The values in this table were calculated, not taken from elsewhere: outward shift of the neighbours and density of states near the Fermi level for 14 point defects in crystals that contain germanium, from r2SCAN runs in the unnamed plane-wave code.

| crystal | crystal structure | defect | mean outward shift of neighbours (Å) | DOS within 0.4 eV of the Fermi level (states/eV per atom) |
|---|---|---|---|---|
| SiGe7Sn2 | Cm | Sn vacancy (next to 4 Ge), cell of 29 atoms | -0.36 | 0.21 |
| Si2Ge3Sn | P3m1 | Sn vacancy, cell of 23 atoms | -0.30 | 0.22 |
| Ti3WSi3Ge | Pm | Si vacancy (next to 4 Ge, 2 Si, 4 Ti and 2 W), cell of 31 atoms | -0.08 | 0.64 |
| Ti5Ge3N | P6_3/mcm | N-on-Ge antisite, cell of 36 atoms | -0.06 | 0.57 |
| WGe2 | I4/mmm | W vacancy, cell of 47 atoms | -0.05 | 0.18 |
| W4Si5Ge3 | Amm2 | Si vacancy (next to 1 Ge, 4 Si and 5 W), cell of 23 atoms | -0.03 | 0.31 |
| WSiGe | Cm | Si vacancy (next to 5 Ge and 5 W), cell of 35 atoms | -0.03 | 0.30 |
| Ti4Si5Ge3 | C2 | Ti vacancy (site 2 of 3), cell of 35 atoms | -0.03 | 0.39 |
| Si5Ge2SnC4 | P3m1 | Si-on-Ge antisite (3-fold site), cell of 48 atoms | -0.02 | 0.11 |
| TiPdGe | P-62m | Ti vacancy, cell of 26 atoms | 0.01 | 0.59 |
| RhGe | P2_13 | Ge-on-Rh antisite, cell of 32 atoms | 0.03 | 0.36 |
| NiPd2RuGe2 | P-4m2 | Ru-on-Ni antisite, cell of 24 atoms | 0.07 | 0.75 |
| GeSn2Te4 | C2/m | Te vacancy (5-fold site), cell of 34 atoms | 0.09 | 0.37 |
| Si7Ge4C | Cm | Si vacancy (site 3 of 7), cell of 35 atoms | 0.16 | 0.14 |

There was no clear trend between the outward shift of the neighbours and the density of states near the Fermi level in this set. For the 4 crystals that contain tin, the outward shift of the neighbours averaged -0.15 Å, compared with 0.00 Å for the remaining ones.